Band gap and effective electron mass for a set of crystals that contain aluminium

The table lists 6 crystals that contain aluminium together with their band gap and effective electron mass, calculated with LDA in GPAW. The mean atomic mass is determined by the formula alone and requires no calculation.

| crystal | structure | band gap (eV) | mean atomic mass (u) | electron mass (mₑ) |
|---|---|---|---|---|
| Al3GaSb3As | R3m | 0.33 | 73.86 | 0.123 |
| Al4As3P | Amm2 | 1.16 | 45.46 | 0.297 |
| AlGa2InAs4 | P-4m2 | 0.43 | 72.62 | 0.033 |
| AlInP2 | P-4m2 | 1.45 | 50.94 | 0.339 |
| Al2In2SbAs3 | Pm | 0.36 | 78.77 | 0.038 |
| AlInP2 | R3m | 1.23 | 50.94 | 0.324 |

The effective electron mass and the band gap tend to rise together across the table. Of Al3GaSb3As and AlGa2InAs4, it is Al3GaSb3As that has the larger effective electron mass (0.123 mₑ, against 0.033 mₑ for AlGa2InAs4). Its band gap, however, is smaller: 0.33 eV against 0.43 eV.